# Table of maximum atomic spin moment and volume per atom: crystals of space group P6/mmm that contain carbon

The table below lists the maximum atomic spin moment and volume per atom of 11 crystals of space group P6/mmm that contain carbon, calculated at the PBE level with VASP. It should be borne in mind that some of these crystals exist only on paper, and the calculations do not establish whether all of them can be made.

```
crystal       max. spin moment of an atom (μB)  volume per atom (Å³)
La3Ni13C2                                 0.00                 13.36
NaNi3C                                    0.00                 11.37
Li2In3Co9C4                               0.17                 12.56
LaCo3PtC                                  0.29                 13.50
Lu5Co4Ni15C6                              1.38                 11.65
Fe3AuC2                                   1.54                 10.29
Y3Co13C2                                  1.57                 12.63
LaCo4C                                    1.62                 12.65
YCr3FeC                                   1.79                 12.98
LuMn3CoC                                  1.93                 12.62
PrCu3C2                                   2.05                 12.06
```

- The largest volume per atom belongs to LaCo3PtC (13.50 Å³) and the smallest to Fe3AuC2 (10.29 Å³).
- Comparing volume per atom with maximum atomic spin moment across the table shows no obvious pattern.
- The volume per atom hardly differs between Li2In3Co9C4 and LaCo4C (12.56 Å³, 12.65 Å³), whereas the maximum atomic spin moment does (0.17 μB, 1.62 μB).
- Splitting the table, the 3 crystals that contain lanthanum give a mean volume per atom of 13.17 Å³ and the others 12.02 Å³.